Survey of Young's modulus and volume per atom across crystals of space group C2/m that contain gold

For each of 14 crystals of space group C2/m that contain gold, the Young's modulus and volume per atom given in the table were obtained from EAM calculations carried out with LAMMPS.

| crystal | Young's modulus (GPa) | volume per atom (Å³) |
|---|---|---|
| AgAu6 | 84.11 | 16.886 |
| AgAu4 | 85.28 | 16.874 |
| Au4Pd | 89.86 | 16.518 |
| AgAu3Pd2 | 100.68 | 16.121 |
| Au3Pd2 | 97.80 | 16.066 |
| AgAu3Pd4 | 104.52 | 15.797 |
| AgAuPd2 | 108.23 | 15.732 |
| FeAu3 | 118.51 | 15.494 |
| AuPd2Pt12 | 159.01 | 15.106 |
| Ni2AgAu | 100.89 | 14.410 |
| CoCuAu2 | 111.30 | 14.382 |
| Cu3Au2 | 133.08 | 13.508 |
| Ni2Au | 100.32 | 13.130 |
| Ni5Au2 | 108.45 | 12.618 |

The highest Young's modulus in the table belongs to AuPd2Pt12, with 159.01 GPa. At the other end of the range lies AgAu6, with 84.11 GPa. Crystals with a higher Young's modulus tend to have a smaller volume per atom, although the trend is not without exceptions. An exception is FeAu3. Its Young's modulus (118.51 GPa) is higher than that of Ni2Au (100.32 GPa), yet its volume per atom, 15.494 Å³, is larger than the 13.130 Å³ of Ni2Au. Of the crystals in the table, 6 contain silver. Their Young's modulus averages 97.28 GPa, against 114.79 GPa for the others.